Computed minimum direct gap and density of crystals of space group P6_3/mmc

Below are minimum direct gap and density of 15 crystals of space group P6_3/mmc, calculated with r2SCAN using the unnamed code.

```
crystal    minimum direct gap (eV)  density (g/cm³)
LuAlO3                         4.6              7.4
SrHfO3                         4.3              7.2
LiYO2                          3.9              3.5
LaAgO2                         3.4              6.0
Mg2AlInO5                      3.3              4.4
BaS                            3.0              3.5
AlAgO2                         3.0              6.3
LuAuO2                         3.0             10.7
NaLiO2                         2.9              2.5
Cs2Se                          2.5              4.6
LiTaO2                         2.1              9.6
Na2Se                          1.9              3.1
ZnMoN2                         1.7              8.0
KTaO2                          1.5              8.4
MgS2                           1.4              2.4
```

No clear trend links minimum direct gap to density in this set. At the top of the range in density stands LuAuO2 with 10.7 g/cm³. At the bottom stands MgS2 with 2.4 g/cm³.